# Computed distance to the site's neighbours and change in volume per atom of bismuth-doped crystals

The distance to the site's neighbours and change in volume per atom given here for 7 bismuth-doped crystals came from MACE-MPA-0 calculations run in MACE 0.3.16.

| crystal | crystal structure | defect | mean distance to neighbours (Å) | change in volume (%) |
|---|---|---|---|---|
| AlGaCdS4 | P2 | Bi-doped, cell of 28 atoms | 2.746 | 2.44 |
| Si3SnO8 | Immm | Bi-doped, cell of 48 atoms | 2.093 | 1.61 |
| Si5Sn | I-4m2 | Bi-doped, cell of 30 atoms | 2.679 | 0.33 |
| PtSn | NiAs type | Bi-doped, cell of 32 atoms | 2.854 | 0.75 |
| Ge7Sn | Pmm2 | Bi-doped, cell of 32 atoms | 2.709 | 0.78 |
| HfTiSi4 | F222 | Bi-doped, cell of 36 atoms | 2.987 | 2.15 |
| Si3Sn3N8 | Pm | Bi-doped, cell of 28 atoms | 2.189 | 4.82 |

The distance to the site's neighbours ranged from 2.093 Å for Bi-doped Si3SnO8 to 2.987 Å for Bi-doped HfTiSi4. No clear connection between the change in volume per atom and the distance to the site's neighbours appeared in these data. The 4 crystals that contain silicon averaged 2.487 Å in distance to the site's neighbours, while all other crystals averaged 2.770 Å.